**Density, density of states near the Fermi level and volume per atom of crystals of two elements**

The table covers 14 crystals of two elements. Its columns give the density, density of states near the Fermi level and volume per atom, as calculated with PBEsol in VASP 6.6.1. The mean atomic mass depends only on the formula. The calculations do not affect it.

| crystal | structure | mean atomic mass (u) | density (g/cm³) | DOS within 0.2 eV of the Fermi level (states/eV per atom) | volume per atom (Å³) |
|---|---|---|---|---|---|
| MgSe2 | R-3m | 60.75 | 4.1 | 0.120 | 24.514 |
| LiAg2 | P2/m | 74.23 | 7.8 | 0.275 | 15.835 |
| Li3Ag2 | P4/mmm | 47.31 | 5.0 | 0.322 | 15.653 |
| Al7Cu | Pmmm | 31.55 | 3.4 | 0.393 | 15.475 |
| NiP | NiAs type | 44.83 | 6.2 | 0.416 | 12.098 |
| Cu5Pt | R-3m | 85.47 | 9.7 | 0.420 | 14.565 |
| SnSb | P6/mmm | 120.23 | 7.3 | 0.509 | 27.450 |
| Ba2Bi | I4/mmm | 161.21 | 6.1 | 0.690 | 43.529 |
| Ni3Te2 | P2_1/m | 86.26 | 8.6 | 0.819 | 16.720 |
| Ti2Mo3 | C2/m | 76.72 | 8.3 | 1.025 | 15.418 |
| Hf3Ge | Pm-3n | 152.03 | 13.1 | 1.138 | 19.286 |
| FeNi7 | Cmmm | 58.34 | 9.2 | 1.262 | 10.473 |
| NbCo | WC type | 75.92 | 9.1 | 1.278 | 13.847 |
| HfCu | CsCl type | 121.02 | 12.4 | 1.431 | 16.253 |

The table shows a tendency. The higher the density of states near the Fermi level, the higher the density, in most cases. Ti2Mo3 goes against this tendency when set beside Cu5Pt. Its density of states near the Fermi level is higher (1.025 states/eV per atom against 0.420 states/eV per atom). Its density is lower (8.3 g/cm³ against 9.7 g/cm³). Among these crystals, the density is highest for Hf3Ge and lowest for Al7Cu. The values are 13.1 g/cm³ and 3.4 g/cm³.